**Density, shear modulus, minimum optical phonon frequency and volume per atom of crystals of space group Pmn2_1 that contain silicon**

We calculated the density, shear modulus, minimum optical phonon frequency and volume per atom of 13 crystals of space group Pmn2_1 that contain silicon with SevenNet-l3i5, using SevenNet 0.13.0. The table collects the results.

| crystal | density (g/cm³) | shear modulus (GPa) | min. optical phonon at Γ (cm⁻¹) | volume per atom (Å³) |
|---|---|---|---|---|
| ZrTiSi2 | 4.922 | 76 | 142 | 16.470 |
| CoNiSiGe | 7.181 | 46 | 127 | 12.623 |
| Ti2Ni2SiGe | 6.371 | 61 | 111 | 13.633 |
| TiMoSi2 | 5.702 | 63 | 103 | 14.559 |
| HfNiSi2 | 8.461 | 33 | 86 | 14.393 |
| NbCo2NiSi2 | 7.301 | 69 | 80 | 12.344 |
| NiPdSi2 | 6.723 | 36 | 78 | 13.665 |
| NiIrSiGe | 10.309 | 40 | 77 | 14.160 |
| Ir2SiGe | 13.394 | 47 | 71 | 15.037 |
| NiPtSiGe | 10.048 | 39 | 61 | 14.646 |
| Si2Ge3Sn | 4.490 | 29 | 55 | 24.209 |
| CoPtSi2 | 9.533 | 44 | 51 | 13.508 |
| PdPtSiGe | 10.382 | 29 | 34 | 16.083 |

Crystals with a higher shear modulus mostly have a higher minimum optical phonon frequency too. Compare NbCo2NiSi2 and CoNiSiGe. The shear modulus of NbCo2NiSi2 is higher, 69 GPa against 46 GPa, but its minimum optical phonon frequency is lower: 80 cm⁻¹ against 127 cm⁻¹. Compare Ir2SiGe with HfNiSi2 as well. The shear modulus is higher for Ir2SiGe (47 GPa) than for HfNiSi2 (33 GPa), and still the minimum optical phonon frequency of Ir2SiGe is lower: 71 cm⁻¹ against 86 cm⁻¹. The minimum optical phonon frequency ranges from 34 cm⁻¹ for PdPtSiGe up to 142 cm⁻¹ for ZrTiSi2.